For 9 crystals of space group R3m the table gives minimum direct gap, effective electron mass and effective hole mass. The numbers were calculated with r2SCAN, run in VASP 6.6.1. Before these calculations, the structures had been relaxed with PBEsol.

```
crystal	minimum direct gap (eV)	electron mass (mₑ)	hole mass (mₑ)
Al4GaSb5	1.0	0.097	0.165
AlGa4As3P2	1.4	0.123	0.200
ScInCd3O6	1.0	0.214	1.221
ScAl2In2N5	1.6	0.235	0.620
AlGaSbP	0.9	0.314	0.169
MgAlInO4	3.5	0.327	2.527
AlBSbAs	1.5	0.329	0.219
Mg3Al2O6	4.5	0.366	2.815
ScBAsP	1.0	0.515	0.515
```

As the effective hole mass goes up, the minimum direct gap mostly goes up with it. Compare ScInCd3O6 and AlBSbAs. The effective hole mass of ScInCd3O6 is larger (1.221 mₑ against 0.219 mₑ), but its minimum direct gap is smaller (1.0 eV against 1.5 eV). The largest minimum direct gap belongs to Mg3Al2O6, at 4.5 eV, and the smallest minimum direct gap to AlGaSbP, at 0.9 eV.